Densities of states near the Fermi level of crystals of space group F-43m

This table holds calculated densities of states near the Fermi level for 10 crystals of space group F-43m. The calculations used rSCAN and were run in VASP 6.6.1. Structures were taken from an earlier relaxation with PBE. The atomic mass column is taken from the formula. It was not calculated.

| crystal | mean atomic mass (u) | DOS within 0.2 eV of the Fermi level (states/eV per atom) |
|---|---|---|
| CuAuPtSn | 143.58 | 0.3 |
| TiTaRu4 | 105.52 | 1.2 |
| HfPd5 | 118.43 | 0.7 |
| InCuPtSn | 123.04 | 0.5 |
| TiTaNi4 | 77.26 | 1.1 |
| ZrPd5 | 103.89 | 0.7 |
| CuPdPtSn | 120.94 | 0.4 |
| CuAgPtSn | 121.30 | 0.3 |
| MgAu4Sn | 155.15 | 0.3 |
| ScTaV4 | 71.61 | 2.3 |

Of the crystals listed, 3 contain tantalum. Their mean density of states near the Fermi level is 1.5 states/eV per atom, against 0.5 states/eV per atom for the others. Crystals with a higher mean atomic mass mostly have a lower density of states near the Fermi level. The tendency does not hold for TiTaRu4 and TiTaNi4. Here TiTaRu4 has the higher mean atomic mass, 105.52 u against 77.26 u, but a higher density of states near the Fermi level, 1.2 states/eV per atom against 1.1 states/eV per atom.